**Overview of band gap, electron affinity and ionisation energy for films that contain sulfur**

Below are 11 films that contain sulfur with their band gap, electron affinity and ionisation energy. All values were calculated with HSE06@PBE in GPAW. The crystal structures themselves come from an earlier relaxation with PBE.

\begin{tabular}{lrrrrr}
\hline
crystal & crystal structure & film & band gap (eV) & electron affinity (eV) & ionisation energy (eV) \\
\hline
Na2SO4(001) & Fddd & 15.6 Å & 6.5 & 1.88 & 8.36 \\
Y2SO2(11-20) & P-3m1 & 3.8 Å & 3.9 & 1.94 & 5.83 \\
CdPbSeS(11-20) & R3m & 6.2 Å & 2.7 & 2.97 & 5.70 \\
MgZn3Se2S2(11-20) & P3m1 & 10.0 Å & 3.1 & 3.42 & 6.56 \\
MgZn2SeS2(100) & I-4m2 & 8.0 Å & 3.3 & 3.43 & 6.73 \\
LiGaS2(11-20) & R3m & 5.4 Å & 3.4 & 3.46 & 6.83 \\
BiSI(010) & Pnma & 8.3 Å & 2.9 & 3.62 & 6.50 \\
Pb5SeS4(100) & C2/m & 6.2 Å & 1.3 & 3.84 & 5.15 \\
SnS(010) & Pnma & 8.1 Å & 1.6 & 3.86 & 5.48 \\
ZnS(10-10) & P6\_3mc & 7.8 Å & 2.0 & 3.89 & 5.87 \\
Na3AsS4(001) & P-42\_1c & 18.0 Å & 2.7 & 3.92 & 6.64 \\
\hline
\end{tabular}

The table suggests that the electron affinity tends to be smaller in crystals whose band gap is larger, at least as a rule. The trend breaks down for LiGaS2(11-20) and CdPbSeS(11-20). Although LiGaS2(11-20) has the larger band gap of the two (3.4 eV and 2.7 eV), its electron affinity is larger than that of CdPbSeS(11-20) (3.46 eV and 2.97 eV). The band gap is largest for Na2SO4(001), at 6.5 eV, and smallest for Pb5SeS4(100), at 1.3 eV.